14 point defects in crystals that contain tellurium. Columns: defect formation energy, outward shift of the neighbours and maximum shift of a host atom. Values calculated with PBE+D3(BJ), run in GPAW.

```
crystal,crystal structure,defect,defect formation energy (eV),mean outward shift of neighbours (Å),max. shift of a host atom (Å)
HfSiTe,P4/nmm,"Hf vacancy, cell of 23 atoms",4.40,-0.06,0.1
Mo2TeS3,P3m1,"Mo vacancy (next to 3 S and 3 Te), cell of 23 atoms",3.97,-0.07,0.1
Hf4TeSe7,Pm,"Se vacancy (site 6 of 7), cell of 23 atoms",3.77,0.06,0.1
WMoTeS3,P3m1,"S vacancy (site 1 of 3), cell of 23 atoms",3.60,-0.01,0.0
Mo2TeSe2S,P3m1,"Se vacancy (site 2 of 2), cell of 23 atoms",3.26,-0.04,0.0
Mo4Te2Se3S3,Pm,"Se vacancy (site 2 of 3), cell of 23 atoms",3.14,-0.06,0.1
Ga4Te2SeS,P3m1,"Se vacancy (site 1 of 2), cell of 47 atoms",3.08,-0.40,0.4
Ga2TeSe,P3m1,"Te vacancy (site 2 of 2), cell of 31 atoms",2.28,-0.28,0.3
Sn2TeS3,P3m1,"S vacancy (site 1 of 3), cell of 23 atoms",1.88,0.02,0.6
GaIn3Te2Se2,P3m1,"Te vacancy (site 1 of 2), cell of 31 atoms",1.64,-0.36,0.4
ZnSiGe2Te2,R3m,"Te-on-Zn antisite, cell of 24 atoms",1.13,0.36,1.6
SnTeS,P3m1,"Te-on-S antisite (site 1 of 2), cell of 24 atoms",0.57,0.06,0.1
Hf2TeSe2S,P3m1,"Se-on-Te antisite, cell of 24 atoms",-0.78,-0.04,0.0
Ga3InTe2S2,P3m1,"S-on-Te antisite (site 1 of 2), cell of 32 atoms",-0.86,-0.10,0.1
```

Range of defect formation energy: from -0.86 eV for the S-on-Te antisite in Ga3InTe2S2 to 4.40 eV for the Hf vacancy in HfSiTe. Checked maximum shift of a host atom against defect formation energy: no clear connection in these data. The 4 crystals that contain molybdenum average 3.49 eV in defect formation energy. The others average 1.71 eV.

The defects are neutral. Their energies refer to atoms exchanged with the pure elements.